## Density of states near the Fermi level and net spin moment per atom for a set of sheets that contain iron

Here you find 14 sheets that contain iron with their density of states near the Fermi level and net spin moment per atom, all calculated with rev-vdW-DF2 using VASP.

```
crystal                           form  DOS within 0.2 eV of the Fermi level (states/eV per atom)  net moment per atom (μB)
MnFeCl4                   single layer                                                       0.66                       1.5
FeBr2    parallel, Br over a deeper Br                                                       0.94                       1.3
FeI2                      single layer                                                       1.10                       1.3
FeCl2                     single layer                                                       0.80                       1.3
Fe2PCl                    single layer                                                       0.74                       1.1
Fe2PBr                        3 layers                                                       0.70                       1.1
FeTe                          4 layers                                                       0.69                       1.0
MnFeTe2                       2 layers                                                       0.55                       0.9
VFe2Se4                   single layer                                                       0.65                       0.9
Fe2TeSe                       2 layers                                                       0.69                       0.9
FeCuCl4                   single layer                                                       0.60                       0.8
VFeBr6                        2 layers                                                       1.47                       0.8
LiFeI4                    single layer                                                       0.92                       0.7
MnFeSe2                       2 layers                                                       0.88                       0.6
```

No crystal in the table has a density of states near the Fermi level above that of VFeBr6 (1.47 states/eV per atom) or below that of MnFeTe2 (0.55 states/eV per atom). Density of states near the Fermi level does not follow net spin moment per atom here in any way I can make out. I split the table into the 3 crystals that contain bromine and the remaining ones. Their mean densities of states near the Fermi level are 1.04 states/eV per atom and 0.75 states/eV per atom.